## Crystals that contain oxygen: minimum direct gaps

The values in the table come from RS-DDH calculations in the unnamed code and give the minimum direct gaps of 16 crystals that contain oxygen. We use crystal structures that were relaxed beforehand with r2SCAN. We take the mean atomic mass directly from the formula rather than from the calculations. Not every crystal here is known to exist outside of calculations, and this kind of calculation cannot settle whether it can be made.

| crystal | structure | minimum direct gap (eV) | mean atomic mass (u) |
|---|---|---|---|
| MgO2 | Pa-3 | 8.317 | 18.8 |
| MgAl2O4 | spinel | 8.801 | 20.3 |
| Sc2SiSnO7 | Cm | 7.037 | 31.7 |
| Sc2TiSnO7 | Cm | 6.865 | 33.5 |
| Sc2GeSnO7 | Cm | 6.446 | 35.7 |
| SrMgO2 | Cmcm | 6.330 | 36.0 |
| ZnGeO3 | R-3 | 5.322 | 37.2 |
| Zn2SiSnO6 | R3 | 4.763 | 37.4 |
| HfZn2SiO6 | R3 | 6.031 | 43.3 |
| SrZnO2 | Cmcm | 4.546 | 46.2 |
| BaTiO3 | Amm2 | 4.445 | 46.6 |
| BaSrO4 | Cmmm | 5.479 | 48.2 |
| Ag3PO4 | R3c | 2.827 | 52.3 |
| Ag3AsO4 | R3c | 1.955 | 57.8 |
| BaSnO3 | cubic perovskite | 3.490 | 60.8 |
| Ba2CuO2F | R-3m | 4.875 | 64.9 |

The minimum direct gap is largest for MgAl2O4, at 8.801 eV, and smallest for Ag3AsO4, at 1.955 eV. The minimum direct gap and the mean atomic mass largely run against each other: a larger minimum direct gap usually comes with a lower mean atomic mass. Compared with Zn2SiSnO6, BaSrO4 has a larger minimum direct gap, 5.479 eV against 4.763 eV, but a mean atomic mass that is higher, 48.2 u against 37.4 u. For the crystals that contain magnesium, 3 in number, the mean minimum direct gap is 7.816 eV, while the remaining crystals average 4.929 eV.